Calculated values of transverse speed of sound, longitudinal speed of sound and volume per atom for crystals of space group Pmmm

Using MACE with MACE-MPA-0, the transverse speed of sound, longitudinal speed of sound and volume per atom were calculated for 8 crystals of space group Pmmm, and the table below presents them side by side.

| crystal | transverse speed of sound (km/s) | longitudinal speed of sound (km/s) | volume per atom (Å³) |
|---|---|---|---|
| Sr2MnAlO5F | 4.33 | 7.12 | 11.531 |
| ZrHfTiGeO8 | 3.98 | 7.33 | 11.613 |
| BaSrTiSnO6 | 3.82 | 6.64 | 13.416 |
| HfSiSn2O8 | 3.74 | 6.92 | 11.553 |
| Ti2TaNbO8 | 3.64 | 7.13 | 11.488 |
| Fe3Ni8Pt | 3.22 | 5.96 | 11.642 |
| TaCoIrRu | 3.04 | 5.60 | 14.115 |
| TiMnGa2 | 2.90 | 5.28 | 14.767 |

The table suggests that the transverse speed of sound follows the longitudinal speed of sound in the same direction, so that a higher longitudinal speed of sound generally goes along with a higher transverse speed of sound. A counterexample is provided by Ti2TaNbO8, whose longitudinal speed of sound of 7.13 km/s is higher than the 6.64 km/s of BaSrTiSnO6, while its transverse speed of sound (3.64 km/s) is nevertheless lower than the 3.82 km/s of BaSrTiSnO6. Averaged over the 5 crystals that contain oxygen, the transverse speed of sound comes to 3.90 km/s. The remaining crystals give a mean of 3.05 km/s.